Formation energy and minimum optical phonon frequency of crystals of space group I4/m

This table reports calculated formation energy and minimum optical phonon frequency for 18 crystals of space group I4/m. The calculations used PET-OMAD-S in UPET.

| crystal | formation energy (eV/atom) | min. optical phonon at Γ (cm⁻¹) |
|---|---|---|
| ZrHf4N5 | −1.95 | 123 |
| Cs5Br4Cl | −1.91 | 32 |
| Sc4InN5 | −1.62 | 168 |
| TiW4 | −0.07 | 146 |
| YAl4N5 | −1.28 | −170 |
| AgW4 | 0.42 | 129 |
| Ba2CaReS6 | −1.29 | 45 |
| Sc4AlN5 | −1.88 | 108 |
| Hf5CN4 | −1.80 | 133 |
| Sb4N5 | 0.74 | −198 |
| Y5AuTe4 | −1.28 | 49 |
| Ta4WC5 | −0.51 | −63 |
| Re5As4 | 0.16 | 104 |
| HfNb4N5 | −1.38 | 99 |
| ZrTi4N5 | −1.93 | 186 |
| YIn4N5 | −0.26 | 131 |
| Sn4S5 | −0.44 | 68 |
| Y4HfN5 | −1.92 | 77 |

Among the entries, the highest formation energy belongs to Sb4N5, at 0.74 eV/atom, and the lowest to ZrHf4N5, at −1.95 eV/atom. In this set, minimum optical phonon frequency and formation energy do not appear to be related in any clear way. Hf5CN4 and YIn4N5 have nearly the same minimum optical phonon frequency (133 cm⁻¹ and 131 cm⁻¹), but their formation energy differs clearly: −1.80 eV/atom against −0.26 eV/atom. Averaged over the 3 crystals that contain tungsten, the formation energy is −0.05 eV/atom. For the remaining crystals, the mean is −1.20 eV/atom.

Imaginary phonon frequencies are listed in the table as negative values. Each such entry indicates that the structure is not stable in this form.